Below are calculated values of band gaps for 10 crystals of space group P3m1. The calculations used PBE0 in PySCF. PBE was used for the preceding structure relaxation. The mean atomic mass is given for reference. It follows from the formula alone.

| crystal | mean atomic mass (u) | band gap (eV) |
|---|---|---|
| Al3SbAsP | 51 | 1.89 |
| SiGe4Sn | 73 | 0.00 |
| SiSnC2 | 43 | 3.02 |
| GaAlN2 | 31 | 4.67 |
| ScGaN2 | 36 | 3.87 |
| In3SbAsP | 95 | 0.00 |
| Ga3SbAsP | 73 | 0.00 |
| AuSbTeSe | 131 | 0.00 |
| CuBiO2 | 76 | 2.82 |
| ScBN2 | 21 | 3.97 |

The 3 crystals that contain nitrogen have a mean band gap of 4.17 eV. The others have a mean of 1.10 eV. The mean atomic mass tends to fall as the band gap rises. Some crystals do not follow this. Compare CuBiO2 with SiGe4Sn. The band gap of CuBiO2 is larger, at 2.82 eV versus 0.00 eV. Its mean atomic mass, at 76 u versus 73 u, is higher all the same.